Calculated lattice parameter c, formation energy and mean nearest-neighbour distance of crystals of space group P-42m

For 6 crystals of space group P-42m, the lattice parameter c, formation energy and mean nearest-neighbour distance were calculated with PBE+D3, using CP2K. The values are collected below. Mean atomic masses are given for comparison. They follow from the formula and are not an output of the calculations.

<table>
<tr><th>crystal</th><th>c (Å)</th><th>mean atomic mass (u)</th><th>formation energy (eV/atom)</th><th>mean nearest-neighbour distance (Å)</th></tr>
<tr><td>Na2CuAgI4</td><td>6.8236</td><td>91</td><td>−0.8570</td><td>2.7633</td></tr>
<tr><td>SrLiAl2InP4</td><td>6.2182</td><td>43</td><td>−0.6138</td><td>2.4707</td></tr>
<tr><td>SrLiAlIn2P4</td><td>5.8274</td><td>53</td><td>−0.5638</td><td>2.5235</td></tr>
<tr><td>Al4SbAs2P</td><td>5.7719</td><td>51</td><td>−0.4207</td><td>2.4624</td></tr>
<tr><td>Ga4SbAs2P</td><td>5.7777</td><td>73</td><td>−0.3080</td><td>2.4642</td></tr>
<tr><td>In4SbAs2P</td><td>6.2090</td><td>95</td><td>−0.1983</td><td>2.6537</td></tr>
</table>

- On the whole, the lattice parameter c rises with the mean nearest-neighbour distance: where the mean nearest-neighbour distance is larger, the lattice parameter c tends to be larger too.
- This does not hold for SrLiAlIn2P4 against SrLiAl2InP4. With 2.5235 Å its mean nearest-neighbour distance is larger than the 2.4707 Å of SrLiAl2InP4, but its lattice parameter c is smaller: 5.8274 Å compared with 6.2182 Å.
- The largest lattice parameter c in the set belongs to Na2CuAgI4 at 6.8236 Å, the smallest to Al4SbAs2P at 5.7719 Å.
- For Al4SbAs2P 5.7719 Å, Ga4SbAs2P 5.7777 Å, In4SbAs2P 6.2090 Å, where one element moves down its group, the lattice parameter c goes up at each step.